Defect formation energy and maximum shift of a host atom of titanium interstitials

Below are the defect formation energy and maximum shift of a host atom of 8 titanium interstitials. Each value comes from an r2SCAN calculation carried out in VASP.

| crystal | crystal structure | defect | defect formation energy (eV) | max. shift of a host atom (Å) |
|---|---|---|---|---|
| TiSi | Pnma | Ti interstitial, cell of 33 atoms | 5.6 | 2.246 |
| Ti | fcc | Ti interstitial, cell of 28 atoms | 3.3 | 0.310 |
| TiSb2 | I4/mcm | Ti interstitial, cell of 25 atoms | 2.9 | 0.627 |
| TiTaPb2O6 | P4/mmm | Ti interstitial, cell of 31 atoms | 2.7 | 0.687 |
| Cd2SnO4 | Pbam | Ti interstitial, cell of 29 atoms | 1.8 | 1.034 |
| ZrTiPb2O6 | Pmm2 | Ti interstitial, cell of 31 atoms | 1.7 | 0.867 |
| ZrTi2GeO8 | Cm | Ti interstitial, cell of 37 atoms | 0.7 | 0.664 |
| Ta2O5 | Cmmm | Ti interstitial, cell of 29 atoms | 0.5 | 1.349 |

Knowing the maximum shift of a host atom of one of these crystals tells us little about its defect formation energy. The maximum shift of a host atom ranges from 0.310 Å for the Ti interstitial in Ti up to 2.246 Å for the Ti interstitial in TiSi. All defects considered here are neutral, with energies given for atoms exchanged with the pure elements.